The table lists the density of states near the Fermi level, work function and net spin moment per atom of 14 films with (0001) faces, calculated with PBE in VASP 6.6.1.

```
crystal         crystal structure                     film  DOS within 0.2 eV of the Fermi level (states/eV per atom)  work function (eV)  net moment per atom (μB)
TiNb3Mn2(0001)                  –  11 Å, Ti at the surface                                                        1.2                3.16                       0.1
V2O3(0001)                   R-3c                    9.6 Å                                                        0.5                3.27                       0.6
Fe2Ni(0001)                 P-3m1                    7.4 Å                                                        1.3                3.94                       2.1
Zr2Ti9Sn(0001)                  –   7 Å, Zr at the surface                                                        1.9                4.06                       0.2
Ti9SnPb2(0001)                  –   7 Å, Pb at the surface                                                        1.3                4.11                       0.5
Mn3Ge(0001)              P6_3/mmc                    8.3 Å                                                        1.2                4.54                       1.5
CuPdRh(0001)                    –  14 Å, Cu at the surface                                                        1.5                4.60                       0.3
NiPdRh(0001)                    –  14 Å, Ni at the surface                                                        1.9                4.60                       0.6
GaRu3(0001)              P6_3/mmc                    4.4 Å                                                        1.2                4.81                       0.0
CoCu2(0001)                 P-3m1                   19.0 Å                                                        0.8                4.87                       0.5
Co(0001)                        –  10 Å, Co at the surface                                                        1.0                4.93                       1.6
Co3Mo(0001)              P6_3/mmc                    6.1 Å                                                        1.0                4.96                       0.5
Co3W(0001)               P6_3/mmc                    8.2 Å                                                        0.9                5.08                       0.3
Ni(0001)                      hcp                    8.2 Å                                                        2.1                5.09                       0.6
```

From these values, no systematic dependence of the net spin moment per atom on the work function can be identified.